Calculations with r2SCAN+D3(BJ) in the unnamed plane-wave code gave the volume per atom and Fermi velocity of 8 elemental crystals. These values are collected in the table.

| crystal | structure | volume per atom (Å³) | mean Fermi velocity (×10⁵ m/s) |
|---|---|---|---|
| Ta | bcc | 17.84 | 6.3 |
| Mo | bcc | 15.43 | 8.5 |
| Ag | bcc | 17.01 | 14.4 |
| Ag | P6_3/mmc | 16.89 | 14.3 |
| Nb | bcc | 17.67 | 6.0 |
| Ru | hcp | 13.36 | 7.3 |
| V | bcc | 13.01 | 4.2 |
| Ti | bcc | 16.77 | 3.1 |

For Ta, the volume per atom is 17.84 Å³. No other crystal here reaches that. At the other end stands V, with 13.01 Å³. No clear trend links the Fermi velocity to the volume per atom in these crystals. Ag (P6_3/mmc) and Ti have nearly the same volume per atom, 16.89 Å³ and 16.77 Å³. Their Fermi velocity differs clearly, 14.3 ×10⁵ m/s against 3.1 ×10⁵ m/s.